### Films with (001) faces: computed work function and density of states near the Fermi level

The table below lists the work function and density of states near the Fermi level of 12 films with (001) faces, calculated with rSCAN in GPAW. Structural relaxation was done separately with PBEsol, and the relaxed structures were used as input.

```
crystal        crystal structure                     film  work function (eV)  DOS within 0.2 eV of the Fermi level (states/eV per atom)
ScP(001)               rock salt                   10.5 Å               4.483                                                      0.084
In4Sn(001)                     –  13 Å, Sn at the surface               4.094                                                      0.338
TiRuGe(001)                    –  12 Å, Ti at the surface               3.992                                                      0.418
MnGe(001)                  P2_13                    4.7 Å               4.465                                                      0.492
CuAsS(001)                  Pnma                    8.1 Å               5.069                                                      0.524
Ir3Ge2Pb(001)                  –   9 Å, Pb at the surface               4.414                                                      0.558
InAs(001)              rock salt                    8.5 Å               4.851                                                      0.559
FeCo3(001)                     –   8 Å, Fe at the surface               5.306                                                      0.767
CaBi2(001)                  Cmcm                    4.5 Å               3.841                                                      0.791
Pd(001)                      fcc                   15.5 Å               5.185                                                      2.015
Y(001)                         –    8 Å, Y at the surface               3.000                                                      2.295
YSc2(001)                      –   8 Å, Sc at the surface               2.892                                                      2.465
```

The smallest work function is obtained for YSc2(001) (2.892 eV) and the largest work function for FeCo3(001) (5.306 eV). Within this table, work function cannot be predicted from density of states near the Fermi level in any evident way.